## Computed values for crystals that contain molybdenum: formation energy, density and mean nearest-neighbour distance

The following table gives calculated values for 15 crystals that contain molybdenum: the formation energy, density and mean nearest-neighbour distance, obtained with r2SCAN+D3(BJ) in VASP 6.6.1.

\begin{tabular}{lrrrr}
\hline
crystal & structure & formation energy (eV/atom) & density (g/cm³) & mean nearest-neighbour distance (Å) \\
\hline
Nb2Mo2SeS7 & P3m1 & -1.099 & 5.0 & 2.45 \\
TaWMo2S8 & Imm2 & -1.079 & 6.2 & 2.41 \\
TaMo3TeS7 & Cm & -1.000 & 5.9 & 2.44 \\
Mo2SeS3 & P-3m1 & -0.971 & 5.5 & 2.42 \\
TiNb2MoSe8 & Pmm2 & -0.930 & 6.1 & 2.56 \\
VReMo2S8 & Pmm2 & -0.915 & 5.5 & 2.37 \\
Ti2WMoSe8 & P-6m2 & -0.909 & 6.6 & 2.54 \\
MoSeS & C2/m & -0.904 & 6.0 & 2.44 \\
ReWMo2S8 & Pmm2 & -0.877 & 6.3 & 2.39 \\
ReMoS4 & P2\_1/m & -0.744 & 6.3 & 2.38 \\
NbW2MoSe8 & Pmm2 & -0.735 & 7.9 & 2.53 \\
ReMoS4 & Cc & -0.734 & 6.4 & 2.38 \\
VMo3Te5S3 & Pm & -0.516 & 6.6 & 2.54 \\
Mo4Te5Se3 & Pm & -0.386 & 7.3 & 2.65 \\
W3MoTe6S2 & Pm & -0.343 & 8.4 & 2.59 \\
\hline
\end{tabular}

The highest density belongs to W3MoTe6S2, at 8.4 g/cm³. The lowest density belongs to Nb2Mo2SeS7, at 5.0 g/cm³. The density mostly follows the formation energy: crystals with a higher formation energy generally show a higher density. Compare VReMo2S8 with TaWMo2S8: the formation energy is higher for VReMo2S8 (-0.915 eV/atom) than for TaWMo2S8 (-1.079 eV/atom), while the density of VReMo2S8 (5.5 g/cm³) is lower than that of TaWMo2S8 (6.2 g/cm³). This is an exception to the tendency. If we take only the 5 crystals that contain tungsten, the mean density is 7.1 g/cm³. The crystals outside this group give a mean of 6.1 g/cm³.